# Crystals with the rutile structure: volume per atom, density and band gap

For 8 crystals with the rutile structure, the volume per atom, density and band gap were calculated with TM using VASP, and the results are collected in the table below. Of the quantities tabulated, only the mean atomic mass is obtained from the formula rather than calculated.

```
crystal  mean atomic mass (u)  volume per atom (Å³)  density (g/cm³)  band gap (eV)
IrSe2                  116.72                 20.48              9.5            0.0
IrO2                    74.74                 10.79             11.5            0.0
IrS2                    85.45                 17.44              8.1            0.0
WO2                     71.95                 11.18             10.7            0.0
SnO2                    50.24                 12.30              6.8            1.1
TiO2                    26.62                 10.55              4.2            1.9
HfO2                    70.16                 12.47              9.3            4.0
MgF2                    20.77                 10.75              3.2            7.0
```

The largest volume per atom in the table belongs to IrSe2 (20.48 Å³). The smallest volume per atom belongs to TiO2 (10.55 Å³). The mean atomic mass and the volume per atom broadly rise together: entries whose mean atomic mass is higher mostly have a volume per atom that is larger too. IrO2 and SnO2 illustrate an exception: the mean atomic mass of IrO2 (74.74 u) is higher than that of SnO2 (50.24 u), but the volume per atom of IrO2 (10.79 Å³) is smaller than that of SnO2 (12.30 Å³). The 3 crystals that contain iridium have a mean volume per atom of 16.24 Å³, against 11.45 Å³ for the rest.